Calculations with LDA in Quantum ESPRESSO 7.5 yielded the density, mean nearest-neighbour distance and bulk modulus of 6 crystals of space group Pm-3m that contain tellurium, which are listed below. The mean atomic mass was obtained from the formula and not from the calculations.

| crystal | density (g/cm³) | mean atomic mass (u) | mean nearest-neighbour distance (Å) | bulk modulus (GPa) |
|---|---|---|---|---|
| Sr4TeS3 | 4.227 | 71.8 | 3.04 | 51 |
| La4PTe3 | 6.585 | 121.2 | 3.13 | 71 |
| Te | 6.903 | 127.6 | 3.13 | 62 |
| SrSn3Te4 | 6.289 | 119.3 | 3.16 | 49 |
| SnPb3Te4 | 8.167 | 156.3 | 3.17 | 50 |
| Sr3SnTe4 | 5.468 | 111.5 | 3.24 | 41 |

The data indicate an inverse tendency: where the bulk modulus is higher, the mean nearest-neighbour distance is mostly smaller. Not all crystals follow this pattern. The bulk modulus is higher for La4PTe3 (71 GPa) than for Sr4TeS3 (51 GPa), whereas the mean nearest-neighbour distance of La4PTe3 (3.13 Å) is larger than that of Sr4TeS3 (3.04 Å).

LDA usually gives volumes slightly smaller than measured, and hence densities that are slightly too high.